Using G0W0@PBEsol in VASP, we obtained the density of states near the Fermi level and Fermi velocity of 6 crystals that contain platinum. The table shows them. Structural relaxation was done separately, with r2SCAN. The mean atomic mass follows directly from the composition. It is not computed.

\begin{tabular}{lrrr}
\hline
crystal & mean atomic mass (u) & DOS within 0.2 eV of the Fermi level (states/eV per atom) & mean Fermi velocity (×10⁵ m/s) \\
\hline
PtRu (CsCl type) & 148.07 & 1.49 & 3.666 \\
CuPt (CsCl type) & 129.31 & 1.27 & 2.985 \\
AgPt (CsCl type) & 151.48 & 1.17 & 3.239 \\
AlPt3 (Cu3Au type) & 153.06 & 0.54 & 3.920 \\
GaPt (CsCl type) & 132.40 & 0.42 & 8.261 \\
AlPt (CsCl type) & 111.03 & 0.34 & 10.037 \\
\hline
\end{tabular}

Density of states near the Fermi level and Fermi velocity mostly run in opposite directions. A higher density of states near the Fermi level usually comes with a lower Fermi velocity. Compare PtRu with CuPt. The density of states near the Fermi level of PtRu is higher, at 1.49 states/eV per atom against 1.27 states/eV per atom. But its Fermi velocity is higher, at 3.666 ×10⁵ m/s against 2.985 ×10⁵ m/s. PtRu has the highest density of states near the Fermi level, 1.49 states/eV per atom. AlPt has the lowest density of states near the Fermi level, 0.34 states/eV per atom.